We computed the maximum atomic spin moment, mean nearest-neighbour distance and density of 8 crystals that contain platinum at the PBE level in the unnamed code, and the table gathers the values.

| crystal | structure | max. spin moment of an atom (μB) | mean nearest-neighbour distance (Å) | density (g/cm³) |
|---|---|---|---|---|
| LaGdPt2Bi2 | P-4m2 | 6.96 | 2.9689 | 11.237 |
| MnPtF6 | R-3 | 3.90 | 1.9992 | 5.191 |
| MnFe3CoPt3 | P-4m2 | 3.53 | 2.6241 | 13.185 |
| MnFe2Ni7Pt2 | Pmm2 | 3.48 | 2.5217 | 11.037 |
| MnFeNiPt | Pmm2 | 3.46 | 2.6010 | 11.465 |
| Mn5Pt2Re | P4/mmm | 3.09 | 2.6290 | 13.479 |
| Na4CrPtF12 | R-3m | 1.60 | 2.0661 | 3.720 |
| Ni3Pt | C2/m | 0.74 | 2.5377 | 12.615 |

Looking at the maximum atomic spin moment, the largest value belongs to LaGdPt2Bi2 (6.96 μB) and the smallest to Ni3Pt (0.74 μB). Knowing the mean nearest-neighbour distance of a crystal in this set says little about its maximum atomic spin moment. MnFe2Ni7Pt2 (2.5217 Å) and Ni3Pt (2.5377 Å) match closely in mean nearest-neighbour distance. Their maximum atomic spin moment, however, is 3.48 μB and 0.74 μB, respectively.